## Mean nearest-neighbour distance and density of crystals of space group P-6m2

The following table holds calculated mean nearest-neighbour distance and density for 12 crystals of space group P-6m2. Quantum ESPRESSO 7.5 was used with WC for all of them.

| crystal | mean nearest-neighbour distance (Å) | density (g/cm³) |
|---|---|---|
| Ag3Sn | 2.88 | 9.85 |
| ZrTi5 | 2.84 | 5.17 |
| PtRu7 | 2.63 | 13.71 |
| GeSn | 2.61 | 5.59 |
| Co2CuAg | 2.52 | 9.64 |
| ZrHfN2 | 2.26 | 10.61 |
| TaWC2 | 2.21 | 14.89 |
| NbWC2 | 2.20 | 11.50 |
| TaWCN | 2.19 | 15.29 |
| TiWC2 | 2.17 | 10.18 |
| MgZnO2 | 2.01 | 4.51 |
| Li2TaZnO4 | 1.94 | 6.13 |

The density does not tell us much about the mean nearest-neighbour distance here. No crystal in the table has a density above that of TaWCN, which is 15.29 g/cm³. No crystal has one below that of MgZnO2, which is 4.51 g/cm³. Group the crystals by whether they contain carbon. There are 4 that do, with a mean density of 12.96 g/cm³. The others have a mean density of 8.15 g/cm³.